## Computed density, density of states near the Fermi level and volume per atom for crystals of space group P-6m2

Below are 10 crystals of space group P-6m2. Their density, density of states near the Fermi level and volume per atom were calculated with PBE. The program was VASP. The mean atomic mass was not calculated. It is taken from the formula.

| crystal | mean atomic mass (u) | density (g/cm³) | DOS within 0.2 eV of the Fermi level (states/eV per atom) | volume per atom (Å³) |
|---|---|---|---|---|
| AlCu6Rh | 63.90 | 8.42 | 0.4 | 12.60 |
| HfWC2 | 96.59 | 12.05 | 0.3 | 13.31 |
| Ni2SeS | 57.10 | 6.56 | 0.7 | 14.46 |
| Mo2SiP | 62.74 | 7.07 | 0.5 | 14.74 |
| Al6CoAg | 41.09 | 4.25 | 0.5 | 16.07 |
| Ni3SnBi | 100.75 | 9.95 | 0.6 | 16.81 |
| Cu5Sn3 | 84.23 | 8.03 | 0.3 | 17.41 |
| Ta6GaSn | 159.27 | 14.36 | 1.2 | 18.42 |
| InAgAu3Bi | 170.43 | 13.20 | 0.4 | 21.43 |
| La2Au2SnAs | 144.23 | 9.35 | 0.8 | 25.62 |

La2Au2SnAs has the largest volume per atom, with 25.62 Å³. AlCu6Rh has the smallest, with 12.60 Å³. As a rule, a larger volume per atom goes with a higher mean atomic mass in this table. An exception is Al6CoAg. Its volume per atom of 16.07 Å³ is larger than the 12.60 Å³ of AlCu6Rh. Its mean atomic mass of 41.09 u is lower than the 63.90 u of AlCu6Rh. 4 crystals in the table contain tin. Their mean volume per atom is 19.57 Å³. The mean for the others is 15.44 Å³. With PBE, calculated volumes usually come out slightly above measured values. As a result, densities come out slightly low.